## Crystals of two elements compared by densities of states near the Fermi level

The table lists the densities of states near the Fermi level of 8 crystals of two elements, calculated with PBEsol in Quantum ESPRESSO 7.5. No calculation is involved in the mean atomic mass, which follows from the composition given by the formula.

| crystal | DOS within 0.2 eV of the Fermi level (states/eV per atom) | mean atomic mass (u) |
|---|---|---|
| HfGe2 (Cmcm) | 0.268 | 108 |
| InAu (P6/mmm) | 0.344 | 156 |
| MgAl7 (R-3m) | 0.380 | 27 |
| MgPt (P2_13) | 0.404 | 110 |
| MgAl (P2/m) | 0.451 | 26 |
| RhPb2 (I4/mcm) | 0.544 | 172 |
| TiAs (rock salt) | 0.744 | 61 |
| CuIr2 (I4/mcm) | 1.420 | 149 |

The table shows no clear relation between density of states near the Fermi level and mean atomic mass. CuIr2 has the highest density of states near the Fermi level in the table (1.420 states/eV per atom). The lowest density of states near the Fermi level is found for HfGe2 (0.268 states/eV per atom).